Here are calculated band gap and surface energy for 6 films with (010) faces. The calculations were done with PBEsol in GPAW.

```
crystal,crystal structure,film,band gap (eV),surface energy (J/m²)
PdPtSiGe(010),P2_1/m,5.4 Å,0.00,1.50
Sc3CoC4(010),Immm,10.7 Å,0.00,2.65
NaAgH2F4(010),C2/m,8.8 Å,2.66,0.21
Al2In2BAs5(010),Cm,6.0 Å,0.25,0.68
AlGa4InAs6(010),Cm,12.2 Å,0.81,0.65
ZrNi(010),Cmcm,9.9 Å,0.00,1.75
```

I see a general tendency for a higher surface energy to go with a smaller band gap. The highest surface energy in the table belongs to Sc3CoC4(010) (2.65 J/m²), the lowest to NaAgH2F4(010) (0.21 J/m²).